Calculations with LDA in the unnamed code gave the maximum zone-centre phonon frequency without LO shift, volume per atom and density of states at the Fermi level of 6 crystals that contain silicon, which are collected in the table below. The mean atomic mass given in the table was not a result of the calculations but followed from the chemical formula.

```
crystal,structure,mean atomic mass (u),"max. phonon at Γ, no LO shift (cm⁻¹)",volume per atom (Å³),DOS at the Fermi level (states/eV per atom)
SiGe2Sn,P3m1,73.0,355.4,24.142,0.09
Ta2Si,I4/mcm,130.0,441.3,15.493,0.53
NiPdSi,half-Heusler,64.4,299.9,13.710,0.55
NiPtSi,half-Heusler,94.0,283.0,13.906,0.57
NiIrSi,half-Heusler,93.0,270.5,13.495,0.71
VSi,rock salt,39.5,423.5,13.746,0.96
```

A lower density of states at the Fermi level was usually found in the crystals whose volume per atom was larger. This tendency did not hold for NiPtSi and NiPdSi. Although NiPtSi had the larger volume per atom (13.906 Å³ against 13.710 Å³), its density of states at the Fermi level of 0.57 states/eV per atom was higher than the 0.55 states/eV per atom of NiPdSi. The crystals NiPtSi and VSi had nearly the same volume per atom (13.906 Å³ and 13.746 Å³) but clearly different values of density of states at the Fermi level (0.57 states/eV per atom and 0.96 states/eV per atom). The highest density of states at the Fermi level in the table was that of VSi (0.96 states/eV per atom), and the lowest was that of SiGe2Sn (0.09 states/eV per atom). With LDA, calculated volumes generally fall short of measured ones by a small amount, so the densities come out somewhat high.